Results for crystals with the rock-salt structure: density and lattice parameter a

We calculated the density and lattice parameter a of 7 crystals with the rock-salt structure with AM05, using VASP. The results are collected in the table. Mind that the mean atomic mass is not calculated here. It is fixed by the chemical formula.

```
crystal  density (g/cm³)  mean atomic mass (u)  a (Å)
MgO                3.574                  20.2   4.22
ZnO                6.914                  40.7   4.28
GeSe               5.834                  75.8   5.57
TlF                8.501                 111.7   5.59
TlCl               5.994                 119.9   6.43
TlBr               6.384                 142.1   6.66
TlI                6.418                 165.6   7.00
```

The mean atomic mass and the lattice parameter a put these crystals in one and the same order. Averaged over the 4 crystals that contain thallium, the lattice parameter a is 6.42 Å. The remaining crystals give a mean of 4.69 Å. The largest lattice parameter a in the table belongs to TlI, at 7.00 Å. The smallest belongs to MgO, at 4.22 Å. The series TlF 5.59 Å, TlCl 6.43 Å, TlBr 6.66 Å, TlI 7.00 Å replaces one element by the next heavier member of its group each time. The lattice parameter a grows with every replacement.